### Change in volume per atom and distance to the site's neighbours: values for point defects in crystals that contain palladium

Calculations with PET-MAD-S 1.6 in UPET 0.3.1 supplied the change in volume per atom and distance to the site's neighbours shown below for 8 point defects in crystals that contain palladium.

| crystal | crystal structure | defect | change in volume (%) | mean distance to neighbours (Å) |
|---|---|---|---|---|
| Lu2InPd2 | P4/mbm | 12.5% Cu | -0.551 | 2.866 |
| Pd | fcc | 12.5% Ag | 2.065 | 2.780 |
| InPd2Sb | P4/mmm | 12.5% Al | -1.317 | 2.654 |
| PdSeS | Pca2_1 | Te-doped, cell of 24 atoms | 4.149 | 2.528 |
| PdTeSe | P3m1 | 16.7% P | -1.314 | 2.437 |
| CoPdSi4 | P4/mmm | 25% Cu | 2.224 | 2.400 |
| PdS | P4_2/m | 12.5% Au | 1.102 | 2.371 |
| CoPdO2 | R-3m | 25% Cu | -1.324 | 1.911 |

No consistent connection between the distance to the site's neighbours and the change in volume per atom can be seen among these crystals. Although the distance to the site's neighbours of PdTeSe with 16.7% P (2.437 Å) is close to that of CoPdSi4 with 25% Cu (2.400 Å), the change in volume per atom is -1.314 % for the one and 2.224 % for the other. Of the crystals listed, Lu2InPd2 with 12.5% Cu has the largest distance to the site's neighbours, at 2.866 Å, and CoPdO2 with 25% Cu the smallest, at 1.911 Å.